**Band gap and effective electron mass of crystals of four elements**

This table brings together 9 crystals of four elements and reports their band gap and effective electron mass, which we compute with mBJ in VASP. All calculations start from structures that PBE had already relaxed. The mean atomic mass does not come from the calculations but follows directly from the formula.

```
crystal,structure,band gap (eV),mean atomic mass (u),electron mass (mₑ)
B6As2PN3,P31m,0.67,24,0.289
Ag6WSiO8,R3,1.75,62,0.602
CsTlPb2F6,R3,4.90,87,0.883
Sc2GaIn2N5,R3m,2.63,46,0.260
Al6GaBAs8,P-42m,1.41,53,0.212
La2SnPbO6,R-3,3.48,70,0.814
CsGaTeSe,Fmmm,2.00,102,0.570
ScAlGa2As4,Pm,1.40,64,0.114
CsRbSr2Cl6,Amm2,7.26,61,1.028
```

Of all entries, CsRbSr2Cl6 shows the largest effective electron mass (1.028 mₑ), while ScAlGa2As4 shows the smallest (0.114 mₑ). The band gap and the effective electron mass mostly rise together in this table.

Compare Sc2GaIn2N5 with Ag6WSiO8: the band gap of Sc2GaIn2N5, 2.63 eV, exceeds that of Ag6WSiO8, 1.75 eV, yet the effective electron mass of Sc2GaIn2N5, 0.260 mₑ, is smaller than the 0.602 mₑ of Ag6WSiO8. Of the crystals in the table, 3 contain arsenic. Their mean effective electron mass is 0.205 mₑ, against 0.693 mₑ for the remainder.